Computed distance to the site's neighbours, change in volume per atom and density of states near the Fermi level of point defects in crystals that contain nitrogen

In this experiment 8 point defects in crystals that contain nitrogen were calculated with PBEsol in Quantum ESPRESSO, and their distance to the site's neighbours, change in volume per atom and density of states near the Fermi level are set out below.

| crystal | crystal structure | defect | mean distance to neighbours (Å) | change in volume (%) | DOS within 0.4 eV of the Fermi level (states/eV per atom) |
|---|---|---|---|---|---|
| Hf2Ti3CN4 | R3m | 25% S | 2.580 | 10.4 | 0.385 |
| Ta2W3CN4 | P-6m2 | S-doped, cell of 40 atoms | 2.317 | 1.6 | 0.370 |
| TiTaCN | R3m | P-doped, cell of 28 atoms | 2.358 | 3.5 | 0.363 |
| WMoN2 | P3m1 | In-doped, cell of 32 atoms | 2.266 | 1.3 | 0.358 |
| Ti2CN | Pmmm | 8.33% Zr | 2.188 | 2.5 | 0.311 |
| Zr3CN2 | C2/m | S-doped, cell of 24 atoms | 2.466 | 3.6 | 0.290 |
| ZrHf2CN2 | I4mm | 10% Ti | 2.250 | -0.9 | 0.253 |
| Al2Ga2AsN3 | Pm | 16.7% C | 1.989 | -0.1 | 0.035 |

The distance to the site's neighbours and the change in volume per atom broadly go together: crystals whose distance to the site's neighbours is larger mostly have a larger change in volume per atom. A departure from this is found for In-doped WMoN2 and Ti2CN with 8.33% Zr. Although the distance to the site's neighbours of In-doped WMoN2 is larger (2.266 Å versus 2.188 Å), its change in volume per atom is smaller (1.3 % versus 2.5 %).

Dividing the table by whether the crystals contain titanium gives a mean change in volume per atom of 5.5 % for the 3 that do and 1.1 % for those that do not. The change in volume per atom ranges from -0.9 % for ZrHf2CN2 with 10% Ti to 10.4 % for Hf2Ti3CN4 with 25% S.